## Single layers: energy above the bulk, work function and band gap

This table holds calculated energy above the bulk, work function and band gap for 10 single layers. The method was r2SCAN+D3(BJ)-ATM, run in the unnamed plane-wave code.

```
crystal     energy above the bulk (J/m²)  work function (eV)  band gap (eV)
HfTaSe4                             0.32                4.88           0.00
Ta5Te2                              0.46                3.81           0.00
TaWS4                               0.35                5.98           0.00
VWS4                                0.36                5.98           0.00
NbMoSe4                             0.37                5.64           0.00
TaS2                                0.32                6.06           0.00
ReMoS4                              0.34                4.59           0.00
NbSnS4                              0.28                5.74           0.00
TaSnS4                              0.27                5.59           0.00
Nb2PdSe2S4                          0.33                5.44           0.00
```

Of all the crystals here, Ta5Te2 has the highest energy above the bulk: 0.46 J/m². At the other end sits TaSnS4, with 0.27 J/m². These crystals show no clear relation between energy above the bulk and work function. 7 crystals in the table contain sulfur. Their mean energy above the bulk is 0.32 J/m². The rest average 0.38 J/m².